### Crystals of space group P-6m2: computed Young's modulus and elastic constant C12

The table lists Young's modulus and elastic constant C12 for 8 crystals of space group P-6m2, calculated at the PET-OMat-S level with UPET. The mean atomic mass is not a calculated result but follows from the formula. Not every crystal listed here has necessarily been made. Some are known only from calculations, which cannot show whether synthesis is possible.

| crystal | Young's modulus (GPa) | mean atomic mass (u) | C12 (GPa) |
|---|---|---|---|
| LaY2 | 41.81 | 106 | 18.26 |
| RbAl6Au4 | 88.47 | 94 | 56.24 |
| V3Mn3SnPb | 138.60 | 80 | 69.42 |
| TiMn6Al3As3 | 221.33 | 53 | 100.24 |
| Co3NiCu3Ag | 155.29 | 67 | 121.59 |
| NbCo4W | 256.47 | 85 | 142.86 |
| FeCo2Ni | 203.87 | 58 | 145.37 |
| PtRu5 | 362.19 | 117 | 182.17 |

A higher elastic constant C12 generally goes with a higher Young's modulus across these crystals. The tendency does not hold for Co3NiCu3Ag and TiMn6Al3As3. With a higher elastic constant C12 (121.59 GPa against 100.24 GPa), Co3NiCu3Ag still has a lower Young's modulus (155.29 GPa against 221.33 GPa).